### Crystals of space group P2/m: density and volume per atom

The table lists density and volume per atom for 8 crystals of space group P2/m, calculated with rigid-ion Morse in LAMMPS. Mean atomic masses come from the chemical formulas, not from the calculations.

<table>
<tr><th>crystal</th><th>density (g/cm³)</th><th>mean atomic mass (u)</th><th>volume per atom (Å³)</th></tr>
<tr><td>GeSn3O8</td><td>6.82</td><td>46</td><td>11.3</td></tr>
<tr><td>SiSn3O8</td><td>6.43</td><td>43</td><td>11.0</td></tr>
<tr><td>ZrSiGe2O8</td><td>5.41</td><td>33</td><td>10.0</td></tr>
<tr><td>Zr3SiO8</td><td>5.10</td><td>36</td><td>11.7</td></tr>
<tr><td>Si3SnO8</td><td>4.99</td><td>28</td><td>9.2</td></tr>
<tr><td>ZrSi2GeO8</td><td>4.98</td><td>29</td><td>9.7</td></tr>
<tr><td>Li4CrFe3O8</td><td>4.52</td><td>23</td><td>8.6</td></tr>
<tr><td>Ti3SiO8</td><td>4.18</td><td>25</td><td>9.9</td></tr>
</table>

A higher mean atomic mass generally goes with a higher density here, though not in every case. An exception: Zr3SiO8 has a higher mean atomic mass than ZrSiGe2O8 (36 u against 33 u), yet its density is lower (5.10 g/cm³ against 5.41 g/cm³). Although its atoms are heavier, Zr3SiO8 is less dense than ZrSiGe2O8. The reason is the volume per atom, 11.7 Å³ for Zr3SiO8 against 10.0 Å³ for ZrSiGe2O8, since density is mean atomic mass over volume per atom. Crystals that contain tin (3 in the table) average 6.08 g/cm³ in density, while the others average 4.84 g/cm³. GeSn3O8 has the highest density in the table (6.82 g/cm³), and Ti3SiO8 has the lowest density (4.18 g/cm³).